VASP was used with PBEsol+D4 to calculate the densities of 6 crystals of space group C2/m. The table gives the results. The mean atomic mass was worked out from the formula. The calculations did not produce it.

| crystal | density (g/cm³) | mean atomic mass (u) |
|---|---|---|
| PdBi2 | 12.0 | 174.79 |
| Te | 7.0 | 127.60 |
| I | 6.0 | 126.90 |
| CrBr2 | 4.7 | 70.60 |
| C | 2.2 | 12.01 |
| TiO2 | 3.8 | 26.62 |

PdBi2 has the highest density in the table, at 12.0 g/cm³. C has the lowest, at 2.2 g/cm³. Every crystal has the same rank in mean atomic mass as in density.